### Crystals of space group Pbcn that contain oxygen: band gaps

Calculated values of band gaps for 9 crystals of space group Pbcn that contain oxygen are collected in the table. The calculations used r2SCAN in VASP 6.6.1. The crystal structures were relaxed beforehand with another method, PBEsol. The mean atomic mass is not a result of the calculations but follows directly from the formula.

```
crystal	band gap (eV)	mean atomic mass (u)
NbO2	0.000	41.6
GeO2	2.593	34.9
HfO2	5.318	70.2
MgNb2O6	4.103	34.0
TiO2	3.028	26.6
SiO2	6.561	20.0
In2O3	1.561	55.5
Al2O3	6.361	20.4
PbO2	0.000	79.7
```

In most cases, the band gap is smaller where the mean atomic mass is higher. Compare HfO2 with GeO2: HfO2 has the higher mean atomic mass, 70.2 u against 34.9 u, and still its band gap (5.318 eV) is larger than that of GeO2 (2.593 eV).